For 6 crystals of four elements, the band gap and volume per atom were calculated with PBEsol using VASP, and the results are collected in the table.

| crystal | band gap (eV) | volume per atom (Å³) |
|---|---|---|
| CaFeSi2O6 (C2/c) | 0.213 | 11.05 |
| Sc2Al3InN6 (Cm) | 1.668 | 10.07 |
| Y3Sc2InN6 (P3m1) | 0.416 | 12.96 |
| Mn2NiCuBi2 (P-4m2) | 0.000 | 18.70 |
| CoNiMoSi6 (P3m1) | 0.000 | 13.65 |
| CaHfHg3Pd7 (Pm) | 0.000 | 18.37 |

A larger volume per atom tended to go with a smaller band gap in this set. Against this tendency, Y3Sc2InN6 had a larger volume per atom than CaFeSi2O6 (12.96 Å³ against 11.05 Å³) but a band gap that was larger (0.416 eV against 0.213 eV).